### Point defects in crystals that contain zinc: change in volume per atom and distance to the site's neighbours

Here are change in volume per atom and distance to the site's neighbours of 12 point defects in crystals that contain zinc. Every number comes from a PET-OMat-S calculation in UPET.

| crystal | crystal structure | defect | change in volume (%) | mean distance to neighbours (Å) |
|---|---|---|---|---|
| Zn2PN3 | Cmc2_1 | 25% Hg | 6.7 | 2.3287 |
| Rb3KZnP2 | R3m | 12.5% Se | 1.7 | 2.3421 |
| Zn2Ag | P6_3/mmc | 12.5% Ga | 1.5 | 2.6180 |
| ZnCdSe2 | P3m1 | Te-doped, cell of 32 atoms | 1.4 | 2.7319 |
| Cs2MgZnF6 | Fm-3m | Li-doped, cell of 40 atoms | 1.1 | 2.3054 |
| Zn2SeS | P3m1 | Br-doped, +1% biaxial strain in the (0001) plane, cell of 36 atoms | 1.0 | 2.7368 |
| Zn3Cd3SeS5 | Cm | Li-doped, cell of 24 atoms | 0.5 | 2.5104 |
| ZnHgS2 | Cm | Cd-doped, cell of 36 atoms | -0.1 | 2.5869 |
| ZnCdO2 | P3m1 | Ag-doped, cell of 36 atoms | -0.3 | 2.2675 |
| Zn3Hg2Se5 | R3m | Fe-doped, cell of 30 atoms | -0.4 | 2.4769 |
| SrZn2Sb2 | P-3m1 | Cu-doped, cell of 30 atoms | -0.8 | 2.7153 |
| ZnWO4 | P2/c | Ga-doped, cell of 24 atoms | -1.6 | 2.0401 |

Change in volume per atom and distance to the site's neighbours show no clear relation in this table. Change in volume per atom ranges from -1.6 % for Ga-doped ZnWO4 to 6.7 % for Zn2PN3 with 25% Hg.